### Calculated minimum optical phonon frequency, Grüneisen parameter and transverse speed of sound for crystals of space group Fd-3m

Below are 9 crystals of space group Fd-3m. For each, the table gives minimum optical phonon frequency, Grüneisen parameter and transverse speed of sound as calculated with PBEsol in VASP 6.6.1.

```
crystal	min. optical phonon at Γ (cm⁻¹)	Grüneisen parameter at 300 K	transverse speed of sound (km/s)
TaW	165	1.728	2.2
VW	193	1.626	2.3
LiGa	173	1.512	2.7
LiZn	150	1.481	2.6
Nb	120	1.474	2.4
LiAl	273	1.341	4.4
ZrS2	60	0.787	2.7
HfS2	51	0.770	2.3
SnS2	56	0.679	2.5
```

There is a tendency here. Crystals with a higher minimum optical phonon frequency usually have a larger Grüneisen parameter. An example that breaks the trend is LiAl, whose minimum optical phonon frequency of 273 cm⁻¹ is higher than the 165 cm⁻¹ of TaW, but whose Grüneisen parameter of 1.341 is smaller than the 1.728 of TaW. LiAl has the highest minimum optical phonon frequency in the table, 273 cm⁻¹. HfS2 has the lowest minimum optical phonon frequency, 51 cm⁻¹.